Let me start with what is in the table: 8 elemental crystals and their volume per atom and density, each value from a VASP 6.6.1 calculation with LDA+SOC.

| crystal | structure | volume per atom (Å³) | density (g/cm³) |
|---|---|---|---|
| Ba | fcc | 56.0 | 4.08 |
| Se | Pm-3m | 21.2 | 6.17 |
| Sn | bcc | 25.7 | 7.67 |
| Ag | Pm-3m | 18.5 | 9.66 |
| Au | diamond | 26.2 | 12.49 |
| Ta | fcc | 17.8 | 16.90 |
| Au | fcc | 16.5 | 19.80 |
| Ir | hcp | 14.1 | 22.70 |

On the whole, volume per atom and density pull in opposite directions, in the sense that crystals whose volume per atom is larger mostly have a lower density. Take Au (diamond) and Se, though. The volume per atom of Au (diamond) is larger, 26.2 Å³ to 21.2 Å³, but its density, at 12.49 g/cm³, is higher than the 6.17 g/cm³ of Se. Even with the larger volume per atom, Au (diamond) comes out denser than Se. Its atoms are heavier on average (196.97 u against 78.97 u), and with density being mean atomic mass over volume per atom, that is what does it.